**Work function and mean nearest-neighbour distance of films that contain nickel**

This memo covers 12 films that contain nickel. For each one the table gives the work function and mean nearest-neighbour distance, calculated with PBEsol in VASP 6.6.1.

| crystal | crystal structure | film | work function (eV) | mean nearest-neighbour distance (Å) |
|---|---|---|---|---|
| Cd3Ni2Ag3(111) | – | 9 Å, Cd at the surface | 4.44 | 2.7091 |
| La2Ni2I(11-20) | P-6m2 | 8.1 Å | 3.09 | 2.6979 |
| Mg5Ni2Rh3(110) | – | 11 Å, Ni at the surface | 3.83 | 2.5738 |
| Zr2ZnAl2Ni(010) | C2/m | 7.6 Å | 4.07 | 2.5368 |
| ZrNiSn(110) | half-Heusler | 8.6 Å | 4.01 | 2.5291 |
| NiTe(11-20) | – | 8 Å, Te at the surface | 4.63 | 2.5073 |
| Ti5Ni3Pt2(010) | – | 10 Å, Pt at the surface | 4.71 | 2.4818 |
| Al2NiRh(110) | P4/mmm | 4.1 Å | 4.84 | 2.4708 |
| Zn2GaNi4Pb(110) | – | 8 Å, Pb at the surface | 4.24 | 2.4387 |
| Al6Ni5Si4(100) | – | 8 Å, Si at the surface | 4.59 | 2.4308 |
| HfCoNiSi2(010) | C2/m | 5.5 Å | 4.70 | 2.3110 |
| ZnNiS4(010) | P2_1/c | 5.7 Å | 5.09 | 2.1762 |

Sorting the table by mean nearest-neighbour distance puts most crystals in roughly the reverse order by work function, so a larger mean nearest-neighbour distance usually means a smaller work function. Not every crystal fits. Compared with ZrNiSn(110), Cd3Ni2Ag3(111) has a larger mean nearest-neighbour distance (2.7091 Å versus 2.5291 Å) but a larger work function (4.44 eV versus 4.01 eV). NiTe(11-20) and Zn2GaNi4Pb(110) do not follow the tendency either. With 2.5073 Å against 2.4387 Å, NiTe(11-20) has the larger mean nearest-neighbour distance, but its work function is larger, at 4.63 eV compared with 4.24 eV for Zn2GaNi4Pb(110). No crystal in the table exceeds ZnNiS4(010) in work function (5.09 eV), and none falls below La2Ni2I(11-20) (3.09 eV). With values of 2.7091 Å and 2.6979 Å, Cd3Ni2Ag3(111) and La2Ni2I(11-20) are almost equal in mean nearest-neighbour distance, yet their work function differs clearly: 4.44 eV against 3.09 eV.